For 12 crystals that contain germanium I computed the mean nearest-neighbour distance and formation energy with PET-MAD-S 1.6 in UPET. The table gives the results. The mean atomic mass requires no calculation beyond the formula itself.

| crystal | structure | mean nearest-neighbour distance (Å) | formation energy (eV/atom) | mean atomic mass (u) |
|---|---|---|---|---|
| Sc2GeSnTe5 | Cm | 2.8689 | -0.825 | 102.14 |
| GeSnPb2 | Pmm2 | 2.7816 | 0.165 | 151.44 |
| Ge5Se4S | Immm | 2.7803 | -0.141 | 71.11 |
| Mg3In3SiGe | P1 | 2.7550 | 0.038 | 64.76 |
| YCd2Ge2 | P-3m1 | 2.7548 | -0.366 | 91.80 |
| GeBi2Te2S2 | Imm2 | 2.6580 | -0.171 | 115.70 |
| Ti2VGe6 | C222 | 2.6019 | -0.298 | 64.72 |
| W5Si2Ge | Ima2 | 2.5189 | -0.042 | 131.00 |
| MoGe | P2_13 | 2.5142 | -0.086 | 84.29 |
| ZnGeN2 | P3m1 | 1.8696 | -0.181 | 41.51 |
| Si2Ge3C5 | Cm | 1.8195 | 0.284 | 33.41 |
| Si3GeC6 | Cm | 1.7175 | 0.549 | 22.90 |

The largest mean nearest-neighbour distance I found is that of Sc2GeSnTe5 (2.8689 Å). The smallest mean nearest-neighbour distance is that of Si3GeC6 (1.7175 Å). Most crystals with a larger mean nearest-neighbour distance also have a higher mean atomic mass. Ge5Se4S and W5Si2Ge go against this. Ge5Se4S has the larger mean nearest-neighbour distance of the two (2.7803 Å against 2.5189 Å), but its mean atomic mass of 71.11 u is lower than the 131.00 u of W5Si2Ge. GeSnPb2 and Ge5Se4S are almost equal in mean nearest-neighbour distance, at 2.7816 Å and 2.7803 Å. Their mean atomic masses, 151.44 u and 71.11 u, are clearly apart.